Poisson's ratio and bulk modulus computed for crystals that contain iodine

Listed below are 9 crystals that contain iodine together with their Poisson's ratio and bulk modulus. All values were obtained from PET-OMat-S+D3(BJ) calculations performed in UPET 0.3.1.

| crystal | Poisson's ratio | bulk modulus (GPa) |
|---|---|---|
| BiSbI6 (R3) | 0.2390 | 11.25 |
| SnPbI6 (R3) | 0.2869 | 12.02 |
| Rb2Au2ICl5 (P1) | 0.3394 | 14.41 |
| CsSrI2Cl (Pm) | 0.3389 | 15.44 |
| Mg2PbIBr5 (Pm) | 0.2731 | 17.57 |
| BiSbSe2I2 (Pmn2_1) | 0.2891 | 21.42 |
| VI2 (CdI2 type) | 0.2354 | 23.26 |
| Cd2AsI (R3m) | 0.3813 | 25.57 |
| SrBiIO2 (Cmcm) | 0.2414 | 40.31 |

Within the present data, the Poisson's ratio gives little indication of the bulk modulus. The mean Poisson's ratio is 0.2565 for the 3 crystals that contain bismuth and 0.3092 for the rest of the table. Cd2AsI shows the highest Poisson's ratio in the set, 0.3813, while VI2 shows the lowest, 0.2354. BiSbI6 and VI2 have nearly the same Poisson's ratio (0.2390 and 0.2354) but clearly different values of the bulk modulus (11.25 GPa and 23.26 GPa).